**Computed density and elastic constant C11 of crystals that contain cobalt**

We run LDA calculations in CP2K on 8 crystals that contain cobalt and collect their density and elastic constant C11 in the table below.

\begin{tabular}{lrrr}
\hline
crystal & structure & density (g/cm³) & C11 (GPa) \\
\hline
Al2Co & antifluorite & 4.4 & 213.92 \\
Al3CoCu & P3m1 & 5.0 & 258.58 \\
CoSi & P2\_13 & 7.0 & 414.10 \\
TiCoAs & half-Heusler & 7.3 & 324.06 \\
CoGe2 & fluorite & 8.0 & 198.53 \\
ZrTiCo2Sb2 & P-4m2 & 8.1 & 271.51 \\
CoGe & CsCl type & 9.4 & 222.18 \\
GaCo & CsCl type & 9.5 & 262.94 \\
\hline
\end{tabular}

If we scan the density column, GaCo comes out on top and Al2Co ends up at the bottom. We find no clear link between elastic constant C11 and density across this table.